Point defects in crystals that contain oxygen: defect formation energy, outward shift of the neighbours and maximum shift of a host atom

The 10 point defects in crystals that contain oxygen in the table come with their defect formation energy, outward shift of the neighbours and maximum shift of a host atom. These are SevenNet-0 results from SevenNet.

```
crystal     crystal structure                                      defect  defect formation energy (eV)  mean outward shift of neighbours (Å)  max. shift of a host atom (Å)
GaInCu2O4                C2/m                Ga vacancy, cell of 31 atoms                         4.932                                 0.356                           0.41
Ti3NbO8                  P2/m   O vacancy (site 3 of 4), cell of 23 atoms                         4.924                                 0.235                           0.25
K2TaNbO6                Fm-3m                Ta vacancy, cell of 39 atoms                        16.957                                 0.106                           0.14
GeSn3O8                  C2/m   O vacancy (site 1 of 3), cell of 35 atoms                         4.025                                 0.083                           0.38
Mg4ZnO5                  R-3m                Zn vacancy, cell of 39 atoms                         4.424                                 0.082                           0.09
Sr3P2O8                  R-3m  Sr vacancy (6-fold site), cell of 51 atoms                         9.311                                 0.081                           0.13
Zn3CdO4                  P3m1  Cd vacancy (site 2 of 2), cell of 47 atoms                         4.190                                 0.078                           0.34
TaNb2BiO10               Amm2   O vacancy (site 2 of 6), cell of 27 atoms                        -1.107                                 0.070                           0.64
Li2ZnSeO               P4/mmm         Zn-on-Li antisite, cell of 40 atoms                         1.760                                -0.007                           0.06
Si3GeO8                  P2/m         Si-on-Ge antisite, cell of 48 atoms                        -3.127                                -0.073                           0.09
```

Where the defect formation energy is higher, the outward shift of the neighbours is usually larger too. The Ta vacancy in K2TaNbO6 and the Ga vacancy in GaInCu2O4 go against this tendency. The Ta vacancy in K2TaNbO6 has the higher defect formation energy (16.957 eV against 4.932 eV), but its outward shift of the neighbours is smaller (0.106 Å against 0.356 Å). The defect formation energy ranges from -3.127 eV for the Si-on-Ge antisite in Si3GeO8 to 16.957 eV for the Ta vacancy in K2TaNbO6. The defects are neutral. Their energies are for atoms exchanged with the pure elements.